For 8 crystals that contain cobalt, the table gives the formation energy, mean nearest-neighbour distance and density as calculated with PET-OMat-S using UPET. Unlike the other columns, the mean atomic mass follows directly from the formula.

| crystal | structure | formation energy (eV/atom) | mean nearest-neighbour distance (Å) | density (g/cm³) | mean atomic mass (u) |
|---|---|---|---|---|---|
| TaCo2Ru | P4/mmm | −0.2122 | 2.6361 | 12.79 | 100.0 |
| Co3Ru4 | R-3m | 0.1935 | 2.5835 | 10.89 | 83.0 |
| Fe2Co6Ni6PdPt | I-42m | −0.0238 | 2.4954 | 10.05 | 69.9 |
| CoPt2Si6 | I4/mmm | −0.4410 | 2.4172 | 7.56 | 68.6 |
| CoIr2Si6 | P-3m1 | −0.4631 | 2.3807 | 7.67 | 68.0 |
| Al5Co2Ru3 | Cmmm | −0.6191 | 2.5121 | 7.19 | 55.6 |
| Al3CoNi2 | P2/m | −0.6237 | 2.4762 | 5.98 | 42.9 |
| Fe3CoB4 | C222 | −0.3610 | 1.9664 | 7.05 | 33.7 |

Crystals with a higher mean atomic mass tend to have a larger mean nearest-neighbour distance, though not in every case. Compared with Al5Co2Ru3, CoPt2Si6 has the higher mean atomic mass (68.6 u against 55.6 u) and still the smaller mean nearest-neighbour distance (2.4172 Å against 2.5121 Å). Of the crystals listed, TaCo2Ru has the largest mean nearest-neighbour distance, at 2.6361 Å, and Fe3CoB4 the smallest, at 1.9664 Å.